# Calculated volume per atom, band gap and formation energy of crystals of space group C2/m

In the following table I have gathered the volume per atom, band gap and formation energy of 11 crystals of space group C2/m, which were obtained from r2SCAN+rVV10 calculations carried out in the unnamed code. This type of calculation does not reveal whether each of these crystals can be made, and some of them have only been proposed on paper.

```
crystal     volume per atom (Å³)  band gap (eV)  formation energy (eV/atom)
Sb4Te3S3                    29.3            0.0                     -0.1759
Pb7SeS6                     26.6            0.6                     -0.7252
Ga4Te3S3                    24.0            0.0                     -0.4025
PdGeS3                      21.4            1.3                     -0.4995
Zn6SeS5                     16.5            0.0                     -0.7088
Ba2LaNbO6                   16.0            3.6                     -3.3591
In2Ag3BiO6                  15.6            2.1                     -1.1173
V2Cd2O7                     13.9            2.8                     -2.1937
ScIn2Cu3O6                  13.3            1.4                     -1.7638
HfTiO4                      12.7            3.2                     -3.5513
Lu2Si2O7                    12.4            5.2                     -3.5364
```

The formation energy ranges from -3.5513 eV/atom for HfTiO4, which has the lowest formation energy, up to -0.1759 eV/atom for Sb4Te3S3, which has the highest formation energy. Crystals with a higher formation energy tend to have a smaller band gap, although this is a general tendency and not a strict rule. Not all crystals fit this pattern, as the case of PdGeS3 and Pb7SeS6 shows: the formation energy of PdGeS3 is higher (-0.4995 eV/atom against -0.7252 eV/atom), while its band gap is larger (1.3 eV against 0.6 eV). The mean formation energy of the other crystals is -2.5869 eV/atom, while the 5 that contain sulfur reach a mean of -0.5024 eV/atom.